Table of net spin moment per atom and lattice parameter a for crystals of space group R3 that contain oxygen

For 7 crystals of space group R3 that contain oxygen I have put together the net spin moment per atom and lattice parameter a below. None of these numbers are measured. They come from r2SCAN calculations run in the unnamed code.

```
crystal,net moment per atom (μB),a (Å)
Cr2FeCoO6,1.100,4.960
Ni3SeO6,0.600,4.994
Ni3SO6,0.600,4.899
Ni3TeO6,0.600,5.105
MnBiO3,0.200,5.572
ZnCuSn2O6,0.100,5.292
InNi2SbO6,0.000,5.217
```

The net spin moment per atom is largest for Cr2FeCoO6 (1.100 μB) and smallest for InNi2SbO6 (0.000 μB). On the whole, the net spin moment per atom goes down as the lattice parameter a goes up: where the lattice parameter a is larger, the net spin moment per atom is mostly smaller. An example that does not fit is MnBiO3, whose lattice parameter a of 5.572 Å is larger than the 5.217 Å of InNi2SbO6, while its net spin moment per atom, at 0.200 μB, is larger than the 0.000 μB of InNi2SbO6.